Calculated values of the formation energy, bulk modulus and elastic constant C33 are reported here for 8 crystals that contain gallium. All calculations were carried out in MACE at the MACE-MPA-0 level.

| crystal | structure | formation energy (eV/atom) | bulk modulus (GPa) | C33 (GPa) |
|---|---|---|---|---|
| NbGaO4 | I-4m2 | -2.3765 | 165.11 | 193.7 |
| AlGa4N5 | I-4 | -0.7117 | 156.59 | 225.7 |
| Ba2NbGaO6 | P4/mmm | -2.7127 | 135.69 | 181.1 |
| LiGaO2 | R-3m | -2.1066 | 125.12 | 209.6 |
| AlGa2As2P | P3m1 | -0.4276 | 76.96 | 141.1 |
| Al2Ga3SbP4 | R3m | -0.4149 | 76.27 | 146.5 |
| GaCuS2 | P3m1 | -0.5080 | 67.10 | 123.2 |
| Al3GaIn3As7 | R3m | -0.3327 | 61.06 | 113.9 |

Crystals with a higher bulk modulus tend to have a higher elastic constant C33 as well. Against the trend, a higher bulk modulus is found for NbGaO4 than for AlGa4N5 (165.11 GPa and 156.59 GPa), whereas the elastic constant C33 of NbGaO4 is lower: 193.7 GPa, compared with 225.7 GPa. The 3 crystals that contain oxygen have a mean elastic constant C33 of 194.8 GPa. For the others, the mean is 150.1 GPa.